The following table lists 12 films that contain tin together with their work function and density of states near the Fermi level, values that were obtained from PBEsol calculations carried out in GPAW 26.7.0. Structural relaxation had been performed earlier with PBE, and the resulting crystal structures were used as they were.

```
crystal            crystal structure                     film  work function (eV)  DOS within 0.2 eV of the Fermi level (states/eV per atom)
Ge2Sn3(100)                   P4/mbm                    4.0 Å               4.490                                                       0.45
Cu3AuSn4(10-10)                P-3m1                   11.0 Å               4.314                                                       0.47
Cu2Au2SiSn3(010)                   –  11 Å, Si at the surface               4.772                                                       0.48
CuAuSn2(11-20)                 P-3m1                    8.6 Å               4.526                                                       0.45
YAuSn(10-10)                       –   8 Å, Sn at the surface               4.572                                                       0.53
BaSn(001)                       Cmcm                    9.4 Å               2.997                                                       0.95
Sn3Se2O4(100)                      –   7 Å, Se at the surface               4.721                                                       0.19
AuSn4(001)                      Ccce                    9.8 Å               4.309                                                       0.48
SnGeSiC(11-20)                   R3m                    9.4 Å               4.482                                                       0.33
Al3Co5Cu5Sn2(100)                  –   7 Å, Sn at the surface               4.455                                                       0.92
Y2GaSn2As(010)                  Amm2                    8.8 Å               3.812                                                       0.45
AuSn(10-10)                NiAs type                   15.3 Å               4.256                                                       0.44
```

Of all the crystals listed, Cu2Au2SiSn3(010) shows the largest work function (4.772 eV), while the smallest work function belongs to BaSn(001) (2.997 eV). For the crystals considered here, knowing the density of states near the Fermi level says little about the work function, as no consistent relation between them can be seen.